On the mean nearest-neighbour distance and surface energy of films that contain hafnium

Calculations with SevenNet at the SevenNet-l3i5 level furnish the mean nearest-neighbour distance and surface energy of the 12 films that contain hafnium collected in the following table.

| crystal | crystal structure | film | mean nearest-neighbour distance (Å) | surface energy (J/m²) |
|---|---|---|---|---|
| HfSnO4(100) | Cmmm | 10.1 Å | 2.04 | 0.94 |
| ZrHfO4(100) | P2_1 | 15.3 Å | 2.07 | 1.48 |
| KLaHf2O6(100) | I-42m | 5.7 Å | 2.11 | 0.86 |
| HfTiNb2C4(010) | C2/m | 7.9 Å | 2.15 | 2.88 |
| Hf2TaC3(10-10) | P-3m1 | 8.3 Å | 2.17 | 3.42 |
| HfTiCuRu(110) | P4mm | 4.4 Å | 2.53 | 1.44 |
| HfPtSi(010) | Pnma | 3.9 Å | 2.54 | 1.73 |
| HfSi(001) | Pnma | 5.2 Å | 2.56 | 2.06 |
| HfNi(001) | Cmcm | 10.0 Å | 2.59 | 1.50 |
| HfTa2Ge6(001) | C222 | 13.7 Å | 2.69 | 1.46 |
| HfGeTe(100) | P4/nmm | 7.7 Å | 2.83 | 0.96 |
| ScHf5(10-10) | P-62m | 9.5 Å | 3.11 | 1.43 |

Within this table, the mean nearest-neighbour distance and the surface energy show no clear relation to one another.